### Crystals of two elements: electronic permittivity, static permittivity and mean nearest-neighbour distance

The electronic permittivity, static permittivity and mean nearest-neighbour distance given here for 6 crystals of two elements are calculated values (SOGGA, VASP 6.6.1).

```
crystal,electronic relative permittivity,static relative permittivity,mean nearest-neighbour distance (Å)
TeO3 (R-3c),5.256,14,1.9324
HfO2 (rutile),4.744,26,2.0727
Y2O3 (R-3c),4.259,16,2.2201
Al2O3 (R-3c),3.293,10,1.8599
GeO2 (rutile),4.384,14,1.8821
SiO2 (rutile),3.486,10,1.7664
```

Y2O3 has the largest mean nearest-neighbour distance of all entries, 2.2201 Å, while SiO2 has the smallest mean nearest-neighbour distance, 1.7664 Å. In general, the mean nearest-neighbour distance is larger where the static permittivity is higher. Compared with Y2O3, HfO2 has a higher static permittivity (26 against 16) and nevertheless a smaller mean nearest-neighbour distance (2.0727 Å against 2.2201 Å).